Calculated substitution energy, change in volume per atom and distance to the site's neighbours of point defects in crystals that contain oxygen

Using SIESTA 5.4.2 at the PBE level, we calculated the substitution energy, change in volume per atom and distance to the site's neighbours of 16 point defects in crystals that contain oxygen. The results are tabulated below.

| crystal | crystal structure | defect | substitution energy (eV) | change in volume (%) | mean distance to neighbours (Å) |
|---|---|---|---|---|---|
| LiZn3SbO6 | R-3c | Pt-doped, cell of 44 atoms | 6.0 | 1.79 | 2.483 |
| ZrO2 | P2_1/c | Cl-doped, cell of 24 atoms | 4.8 | 3.76 | 2.593 |
| Ca4P2O | I4/mmm | N-doped, cell of 35 atoms | 4.6 | 0.60 | 2.270 |
| InGaZnO4 | R3m | N-doped, cell of 28 atoms | 4.5 | 0.31 | 2.010 |
| SiBi12O20 | I23 | N-doped, cell of 33 atoms | 4.5 | 1.19 | 2.331 |
| Ba2LaCu3O7 | Pmmm | N-doped, cell of 26 atoms | 4.0 | 0.19 | 1.912 |
| Mg4SiGeO8 | P3m1 | Sn-doped, cell of 28 atoms | 3.8 | 7.88 | 2.444 |
| MgO | wurtzite | Ga-doped, cell of 36 atoms | 3.1 | 1.42 | 1.958 |
| Li3ClO | Pm-3m | Se-doped, cell of 40 atoms | 3.0 | 1.07 | 2.754 |
| CuOsO3 | R-3c | Au-doped, cell of 40 atoms | 2.5 | 1.45 | 2.159 |
| RbNaH2O2 | Pm | Ag-doped, cell of 36 atoms | 2.2 | -6.29 | 2.233 |
| Y2O3 | R-3c | La-doped, cell of 30 atoms | 0.5 | 1.50 | 2.449 |
| LiO2 | Pnnm | F-doped, cell of 24 atoms | -0.4 | 2.40 | 1.539 |
| ReWO6 | P4/mmm | Nb-doped, cell of 32 atoms | -0.7 | 1.00 | 1.964 |
| SrTiO3 | P4/mmm | La-doped, +1% biaxial strain in the (001) plane, cell of 30 atoms | -0.8 | 0.10 | 2.760 |
| Ti3WO8 | Cmmm | Hf-doped, cell of 24 atoms | -0.9 | 2.33 | 2.086 |

The change in volume per atom does not appear to follow the substitution energy in any consistent way here. The largest change in volume per atom in the table belongs to Sn-doped Mg4SiGeO8, at 7.88 %, and the smallest to Ag-doped RbNaH2O2, at -6.29 %.

The defects are neutral, and their energies are for atoms exchanged with the pure elements.